Band gap, elastic constant C12 and elastic constant C13 computed for a set of crystals that contain bromine

We calculated the band gap, elastic constant C12 and elastic constant C13 of 8 crystals that contain bromine with PBE. The runs were done in VASP. The table below collects the results.

| crystal | structure | band gap (eV) | C12 (GPa) | C13 (GPa) |
|---|---|---|---|---|
| Pb2SbBr | P3m1 | 0.408 | 16 | 15.46 |
| SrLi4S2Br2 | P4/mmm | 2.659 | 19 | 15.47 |
| Cs2BrCl | P4/mmm | 4.469 | 5 | 5.31 |
| Cs3HBr2 | P-6m2 | 2.718 | 7 | 5.37 |
| Tl3I2Br | P-6m2 | 2.010 | 11 | 11.92 |
| Cs3IBr2 | P-6m2 | 3.707 | 7 | 6.12 |
| Mg2PBr | P3m1 | 1.829 | 28 | 22.12 |
| CuBr | wurtzite | 0.466 | 36 | 31.43 |

A larger band gap usually goes with a lower elastic constant C12 in this set. Mg2PBr and Pb2SbBr form an exception. Mg2PBr leads in band gap, with 1.829 eV against 0.408 eV. Its elastic constant C12 is higher nonetheless, with 28 GPa against 16 GPa. The band gap reaches its maximum of 4.469 eV for Cs2BrCl. Its minimum, 0.408 eV, belongs to Pb2SbBr.